## Volume per atom, density and formation energy for a set of crystals that contain hafnium

This entry covers 11 crystals that contain hafnium. Their volume per atom, density and formation energy were calculated with PBEsol, using Quantum ESPRESSO. Mean atomic masses are taken from the formulas.

| crystal | volume per atom (Å³) | density (g/cm³) | mean atomic mass (u) | formation energy (eV/atom) |
|---|---|---|---|---|
| BaHfSb2 (I4/mmm) | 30.704 | 7.56 | 140 | -0.6436 |
| Hf4WSi5 (R-3m) | 17.911 | 9.63 | 104 | -0.3960 |
| SrHfCu10 (P6/mmm) | 14.147 | 8.82 | 75 | -0.0072 |
| Ba2HfTiO6 (Pmm2) | 13.650 | 7.26 | 60 | -3.3460 |
| HfTiWMoO8 (Pm) | 11.325 | 7.75 | 53 | -2.5537 |
| HfTa2C3 (Cmcm) | 11.315 | 14.10 | 96 | -0.8089 |
| HfTi2C3 (I4/mmm) | 10.768 | 7.97 | 52 | -0.8982 |
| Hf2VCN2 (P3m1) | 10.661 | 11.63 | 75 | -1.4195 |
| ZrHfTiRuN4 (P2/m) | 10.507 | 9.38 | 59 | -1.3148 |
| Hf2Ti3N5 (I4/mmm) | 10.265 | 9.23 | 57 | -1.9253 |
| HfV4N5 (Immm) | 9.153 | 8.21 | 45 | -1.3074 |

- The volume per atom is largest for BaHfSb2, with 30.704 Å³. It is smallest for HfV4N5, with 9.153 Å³.
- A higher mean atomic mass usually goes with a larger volume per atom here. This is a tendency, not a strict rule.
- Hf2VCN2 has a higher mean atomic mass than HfTiWMoO8, at 75 u against 53 u. Yet its volume per atom is smaller, at 10.661 Å³ against 11.325 Å³.
- Likewise, HfTa2C3 has a higher mean atomic mass than Ba2HfTiO6, at 96 u compared with 60 u. Its volume per atom of 11.315 Å³ is nevertheless smaller than the 13.650 Å³ of Ba2HfTiO6.
- The 4 crystals that contain nitrogen have a mean volume per atom of 10.146 Å³. The others have a mean of 15.689 Å³.